The table lists the density of states near the Fermi level and outward shift of the neighbours of 8 point defects in crystals that contain carbon, calculated with PBE in VASP 6.6.1.

| crystal | crystal structure | defect | DOS within 0.4 eV of the Fermi level (states/eV per atom) | mean outward shift of neighbours (Å) |
|---|---|---|---|---|
| LiB2C4 | Cmmm | B vacancy, cell of 27 atoms | 0.12 | 0.113 |
| W2C | Pbcn | C vacancy, cell of 23 atoms | 0.50 | -0.056 |
| Hf4C3N | Pm-3m | C vacancy, cell of 31 atoms | 0.20 | 0.083 |
| MgHfOs2C4 | P4mm | C vacancy (site 2 of 4), cell of 31 atoms | 0.41 | -0.162 |
| TiTaNb2C4 | P2/m | Nb-on-Ti antisite, cell of 32 atoms | 0.34 | 0.023 |
| Zr2Hf2CN3 | R-3m | Hf-on-Zr antisite, cell of 32 atoms | 0.29 | -0.023 |
| Ta3CN2 | P-6m2 | N vacancy, cell of 23 atoms | 0.36 | 0.021 |
| ZrTa4C5 | C2/m | C vacancy (next to 5 Ta and 1 Zr), cell of 29 atoms | 0.32 | 0.088 |

- The outward shift of the neighbours ranges from -0.162 Å for the C vacancy in MgHfOs2C4 to 0.113 Å for the B vacancy in LiB2C4.
- The data show a tendency for the outward shift of the neighbours to be smaller in crystals whose density of states near the Fermi level is higher.
- The Nb-on-Ti antisite in TiTaNb2C4 and the Hf-on-Zr antisite in Zr2Hf2CN3 run counter to this trend. The density of states near the Fermi level is 0.34 states/eV per atom for the Nb-on-Ti antisite in TiTaNb2C4 and 0.29 states/eV per atom for the Hf-on-Zr antisite in Zr2Hf2CN3, whereas the outward shift of the neighbours is 0.023 Å and -0.023 Å, so that the outward shift of the neighbours of the Nb-on-Ti antisite in TiTaNb2C4 is larger despite its higher density of states near the Fermi level.